**Single layers, with computed band gap and mean nearest-neighbour distance**

For 7 single layers, the band gap and mean nearest-neighbour distance were calculated with MS2, using GPAW, and the results are collected in the following table.

\begin{tabular}{lrr}
\hline
crystal & band gap (eV) & mean nearest-neighbour distance (Å) \\
\hline
SnO & 3.20 & 2.2169 \\
Ga3InS4 & 2.55 & 2.3677 \\
GaInSe2 & 2.03 & 2.5553 \\
PtSe2 & 1.53 & 2.4976 \\
GaGeTe & 1.32 & 2.5124 \\
InSbSe3 & 0.87 & 2.7523 \\
AlSb & 0.00 & 2.7835 \\
\hline
\end{tabular}

If the crystals are compared pairwise, the one with the larger mean nearest-neighbour distance mostly has the smaller band gap. The trend does not hold for GaInSe2 and PtSe2: although GaInSe2 has the larger mean nearest-neighbour distance of the two (2.5553 Å against 2.4976 Å), its band gap of 2.03 eV is larger than the 1.53 eV of PtSe2.